## Crystals that contain sulfur: effective electron masses

We look at the effective electron masses of 8 crystals that contain sulfur. The numbers are calculated, not measured. The method is rSCAN, and the program is GPAW 26.7.0. Structure relaxation was done separately, with PBE+D3(BJ). Unlike the other columns, the mean atomic mass is not computed. It is taken from the formula.

```
crystal     structure  mean atomic mass (u)  electron mass (mₑ)
Se5S               C2                 71.15               0.166
GaInSeS         P-6m2                 73.89               0.156
Ga3InSeS3        P3m1                 62.39               0.186
ZrHfTiS6           R3                 56.66               0.620
Hf2TiSe3S3       P3m1                 81.99               0.845
Mo2TeSe2S        P3m1                 84.92               0.575
GaInS2          P-6m2                 62.17               0.186
TiSn2Se3S3       P3m1                 68.71               0.838
```

For these crystals, the effective electron mass and the mean atomic mass appear unrelated. Consider the 3 crystals that contain titanium. Their effective electron mass averages 0.768 mₑ. For all other crystals, the average is 0.254 mₑ.